**Point defects in crystals that contain antimony, maximum gap near the Fermi level and outward shift of the neighbours**

For 10 point defects in crystals that contain antimony I computed the maximum gap near the Fermi level and outward shift of the neighbours using PBEsol as implemented in GPAW. The values are collected below.

| crystal | crystal structure | defect | max. gap near the Fermi level (eV) | mean outward shift of neighbours (Å) |
|---|---|---|---|---|
| ScSbTe2Se | – | Sb-on-Sc antisite, sheet, cell of 35 atoms | 0.96 | 0.16 |
| Ga3Sb2As | Imm2 | As-on-Ga antisite (next to 2 As and 2 Sb), cell of 30 atoms | 0.30 | 0.11 |
| SbAsTe2S | – | S-on-As antisite, sheet, cell of 35 atoms | 0.58 | 0.09 |
| Bi2Sb2Te5Se | – | Te-on-Sb antisite (next to 6 Te), sheet, cell of 20 atoms | 0.30 | 0.08 |
| BiSbS3 | C2 | Sb-on-Bi antisite, cell of 30 atoms | 0.86 | -0.02 |
| BiSb3Te6 | – | Sb-on-Te antisite (site 3 of 6), sheet, cell of 20 atoms | 0.56 | -0.06 |
| GeSb2Te3S | – | Sb vacancy (site 2 of 2), sheet, cell of 27 atoms | 0.48 | -0.06 |
| BiSbTe3 | – | Bi-on-Te antisite (next to 2 Bi and 1 Sb), sheet, cell of 20 atoms | 0.63 | -0.09 |
| GeBiSbTe4 | – | Sb vacancy, sheet, cell of 27 atoms | 0.54 | -0.11 |
| GeSb2Te4 | – | Ge-on-Te antisite (next to 3 Sb), sheet, cell of 28 atoms | 0.38 | -0.21 |

Knowing the maximum gap near the Fermi level of a crystal in this table tells me little about its outward shift of the neighbours.